**Calculated lattice parameter a, Debye temperature, longitudinal speed of sound and bulk modulus of crystals of space group Fm-3m that contain carbon**

Here we report calculated lattice parameter a, Debye temperature, longitudinal speed of sound and bulk modulus for 8 crystals of space group Fm-3m that contain carbon. All values come from PBEsol calculations run in the unnamed code.

```
crystal    a (Å)  elastic Debye temperature (K)  longitudinal speed of sound (km/s)  bulk modulus (GPa)
Ni6Cu2C     7.15                            451                                6.02                 222
Zn2Ni6C     7.21                            480                                6.11                 212
In2Ni6C     7.49                            360                                5.26                 185
Cr6Cu2CN    7.52                            566                                7.38                 261
In2Co6CN    7.58                            504                                6.29                 228
Ti6AlSnC2   8.34                            540                                7.22                 163
Zr6AlSnC2   9.00                            372                                5.81                 146
Y6Al2C      9.59                            359                                5.23                  63
```

Here the order by Debye temperature matches the order by longitudinal speed of sound entry for entry. Of all the entries, Cr6Cu2CN reaches the highest longitudinal speed of sound (7.38 km/s), while Y6Al2C has the lowest longitudinal speed of sound (5.23 km/s).